## Transverse speed of sound, minimum optical phonon frequency and bulk modulus for crystals of space group C2/m that contain copper: calculated values

Listed below are 10 crystals of space group C2/m that contain copper with their transverse speed of sound, minimum optical phonon frequency and bulk modulus. All values were calculated with PET-OMat-S in UPET 0.3.1.

| crystal | transverse speed of sound (km/s) | min. optical phonon at Γ (cm⁻¹) | bulk modulus (GPa) |
|---|---|---|---|
| Co2Cu4Ag | 2.317 | 82.88 | 140 |
| Ni3Cu4 | 2.763 | 119.86 | 171 |
| Ni2Cu3 | 2.750 | 172.17 | 170 |
| TaCu5 | 2.016 | 70.79 | 147 |
| NiCu6 | 2.492 | 108.66 | 153 |
| NiCu3Ag2 | 2.027 | 88.27 | 128 |
| CoCu4 | 2.561 | 133.51 | 153 |
| Al4Cu5Ir | 2.006 | 75.47 | 121 |
| Ba3Cu2As4 | 2.072 | 61.89 | 38 |
| Sr2CaMgCu4As4 | 2.593 | 63.69 | 62 |

The minimum optical phonon frequency is highest for Ni2Cu3 (172.17 cm⁻¹) and lowest for Ba3Cu2As4 (61.89 cm⁻¹). The minimum optical phonon frequency and the bulk modulus broadly rise together: the crystals with a higher minimum optical phonon frequency mostly have a higher bulk modulus. This does not hold for NiCu3Ag2 and TaCu5. The minimum optical phonon frequency of NiCu3Ag2 is higher (88.27 cm⁻¹ against 70.79 cm⁻¹), but its bulk modulus is lower, at 128 GPa against 147 GPa. Averaged over the 4 crystals that contain nickel, the minimum optical phonon frequency comes to 122.24 cm⁻¹. The other crystals give a mean of 81.37 cm⁻¹.